# Bulk modulus, formation energy, elastic constant C11 and shear modulus across crystals of three elements, computed values

This report covers 14 crystals of three elements. Their bulk modulus, formation energy, elastic constant C11 and shear modulus were obtained from PET-MAD-S 1.6 calculations carried out with UPET.

```
crystal   structure  bulk modulus (GPa)  formation energy (eV/atom)  C11 (GPa)  shear modulus (GPa)
B5PN4           R3m               292.7                      -0.844        591                  261
VWC           I-4m2               251.5                      -0.244        493                  105
Hf4NbN5      I4/mmm               231.5                      -1.768        396                  105
Nb4As3C        P3m1               176.7                      -0.553        272                  104
Mg4HfN4       P-43m               132.0                      -0.955        245                   83
InB2P3           R3                92.1                      -0.016        197                   57
Zn5Te2S3        R3m                60.3                      -0.778        105                   30
ZnHgSe2      P6_3mc                52.1                      -0.531         75                   19
Mg3TeS2        P31m                48.7                      -1.439         75                   18
Hg6Se5S        P3m1                47.7                      -0.248         67                   14
Ca3PF3        Pm-3m                46.9                      -2.884        109                   36
AlGa4Bi5        I-4                41.5                      -0.023         68                   24
Li2AlAg     Heusler                41.0                      -0.114         44                   18
CaHgI3          R3c                20.9                      -1.236         25                    4
```

The formation energy spans the range from -2.884 eV/atom for Ca3PF3 to -0.016 eV/atom for InB2P3. Knowing the elastic constant C11 of a crystal in this table tells you little about its formation energy.